Density of states near the Fermi level and outward shift of the neighbours of point defects in crystals that contain selenium

Here are 11 point defects in crystals that contain selenium together with their density of states near the Fermi level and outward shift of the neighbours. These values are calculated, not measured: the method is PBE+D3(BJ), and the program is GPAW 26.7.0.

| crystal | crystal structure | defect | DOS within 0.4 eV of the Fermi level (states/eV per atom) | mean outward shift of neighbours (Å) |
|---|---|---|---|---|
| ZrTiSe2S2 | P-3m1 | S-on-Se antisite, cell of 24 atoms | 0.185 | −0.02 |
| HfTeSe | P3m1 | Se-on-Te antisite, cell of 27 atoms | 0.202 | −0.03 |
| NbWSe4 | P-6m2 | Se vacancy (next to 3 Nb), cell of 23 atoms | 0.277 | 0.16 |
| Ta2Mo2Se7S | P3m1 | Ta vacancy (next to 3 S and 3 Se), cell of 35 atoms | 0.319 | 0.60 |
| TaSnSe4 | P2/m | Ta vacancy, cell of 23 atoms | 0.375 | 0.16 |
| TiPtSe4 | P-3m1 | Ti vacancy, cell of 23 atoms | 0.387 | −0.03 |
| NbMoSe2S2 | P-6m2 | Se-on-S antisite, cell of 24 atoms | 0.395 | 0.03 |
| HfReSe2S2 | P-6m2 | S-on-Se antisite, cell of 24 atoms | 0.410 | −0.03 |
| Zr2TeSeS2 | P3m1 | Te vacancy, cell of 23 atoms | 0.465 | 0.19 |
| HfTiSe4 | P-3m1 | Hf vacancy, cell of 23 atoms | 0.502 | −0.04 |
| TaNbW2Se8 | P-6m2 | W vacancy, cell of 35 atoms | 0.612 | 0.01 |

Reading down the density of states near the Fermi level column, the W vacancy in TaNbW2Se8 has the highest value at 0.612 states/eV per atom, and the S-on-Se antisite in ZrTiSe2S2 has the lowest at 0.185 states/eV per atom. The density of states near the Fermi level and the outward shift of the neighbours do not seem to follow each other here in any clear way.